Calculated with r2SCAN in GPAW, the maximum atomic spin moment, Fermi velocity and density of states near the Fermi level of 11 crystals that contain iron are collected in the table below. Structures used here come from an earlier relaxation with PBEsol. From the formula alone follows the mean atomic mass, which is therefore not a calculated quantity.

| crystal | max. spin moment of an atom (μB) | mean Fermi velocity (×10⁵ m/s) | mean atomic mass (u) | DOS within 0.2 eV of the Fermi level (states/eV per atom) |
|---|---|---|---|---|
| FeIr2Sn (Heusler) | 3.241 | 2.68 | 139.7 | 1.08 |
| FeCoNi2 (Heusler) | 3.002 | 3.88 | 58.0 | 0.88 |
| Fe2CoPd (P4/mmm) | 3.016 | 4.10 | 69.3 | 0.80 |
| FePt3 (Cu3Au type) | 3.441 | 4.39 | 160.3 | 0.70 |
| CrCdFeCo (F-43m) | 2.988 | 3.02 | 69.8 | 0.61 |
| MnFePt (P3m1) | 3.492 | 4.67 | 102.0 | 0.58 |
| FeOs2Sn (Heusler) | 3.269 | 4.40 | 138.8 | 0.54 |
| FeCoNiPt (Pmmm) | 3.125 | 4.69 | 92.1 | 0.51 |
| Fe3Ge (Cu3Au type) | 2.590 | 4.70 | 60.0 | 0.48 |
| CrFeSe2 (P-3m1) | 3.090 | 2.37 | 66.4 | 0.36 |
| AlFe3 (Cu3Au type) | 2.524 | 3.64 | 48.6 | 0.36 |

At 3.492 μB, the maximum atomic spin moment of MnFePt is the largest in the set. That of AlFe3, 2.524 μB, is the smallest. Crystals with a higher mean atomic mass mostly have a larger maximum atomic spin moment as well. With a mean atomic mass of 139.7 u, FeIr2Sn exceeds MnFePt (102.0 u) in this respect, yet the maximum atomic spin moment of FeIr2Sn, 3.241 μB, is smaller than that of MnFePt, 3.492 μB. Also at odds with the tendency are CrCdFeCo and CrFeSe2. With 69.8 u against 66.4 u, CrCdFeCo has the higher mean atomic mass, while its maximum atomic spin moment is smaller (2.988 μB compared with 3.090 μB for CrFeSe2). The 3 crystals that contain platinum have a mean maximum atomic spin moment of 3.353 μB, the others one of 2.965 μB.